For 8 crystals of space group Pnnm, the band gap and density were computed with r2SCAN. The program used was VASP. The table summarises the results.

```
crystal  band gap (eV)  density (g/cm³)
CuAuSn2           0.00            9.897
AgAuSn2           0.00            9.767
OsS2              0.33            9.034
Co2C              0.00            8.064
MgGe2B2           0.00            4.093
SrCl2             6.07            2.676
MgCl2             5.77            2.453
CaCl2             6.06            2.187
```

Broadly speaking, the band gap decreases as the density increases in this set, so that a higher density generally means a smaller band gap. The tendency does not hold for every pair. Compare OsS2 and MgGe2B2: OsS2 has the higher density (9.034 g/cm³ against 4.093 g/cm³), while its band gap is larger (0.33 eV against 0.00 eV).

Averaged over the 3 crystals that contain chlorine, the band gap comes to 5.97 eV, compared with 0.07 eV for the others. The series MgCl2 5.77 eV, CaCl2 6.06 eV, SrCl2 6.07 eV is instructive. Only one element changes, moving down a group of the periodic table, and the band gap rises at every step.